# Table of effective hole mass, effective electron mass and band gap: crystals that contain oxygen

For this sheet I ran LDA calculations in VASP 6.6.1 on 9 crystals that contain oxygen. The table gives the resulting effective hole mass, effective electron mass and band gap. I did not calculate the mean atomic mass. It is fixed by the chemical formula alone.

\begin{tabular}{lrrrrr}
\hline
crystal & structure & hole mass (mₑ) & mean atomic mass (u) & electron mass (mₑ) & band gap (eV) \\
\hline
LaYTa2O8 & P2 & 1.957 & 60 & 1.6 & 3.9 \\
Ta2VSbO10 & Pm & 1.759 & 50 & 0.8 & 0.8 \\
ZrHfSiGeO8 & P-1 & 1.677 & 42 & 0.4 & 1.4 \\
CaHf2SnO6 & Amm2 & 1.452 & 61 & 0.9 & 3.2 \\
Sr3ZrHfTiO9 & Amm2 & 1.338 & 48 & 0.6 & 2.6 \\
Sr2HfTiO6 & P4/m & 1.188 & 50 & 0.6 & 2.4 \\
Zn3SnO4 & C2/m & 1.104 & 47 & 0.5 & 0.8 \\
ZrTiCd2S2O4 & I4mm & 1.025 & 49 & 0.3 & 0.6 \\
MgZn2CdO4 & I4/mmm & 0.650 & 41 & 0.2 & 0.4 \\
\hline
\end{tabular}

Among these crystals, the effective hole mass of LaYTa2O8 is largest, at 1.957 mₑ, while that of MgZn2CdO4 is smallest, at 0.650 mₑ. In most cases, the crystal with the larger effective electron mass also has the larger effective hole mass. The tendency does not hold for Sr2HfTiO6 and ZrHfSiGeO8: although the effective electron mass of Sr2HfTiO6 (0.6 mₑ) is larger than that of ZrHfSiGeO8 (0.4 mₑ), the effective hole mass of Sr2HfTiO6 (1.188 mₑ) is smaller than that of ZrHfSiGeO8 (1.677 mₑ).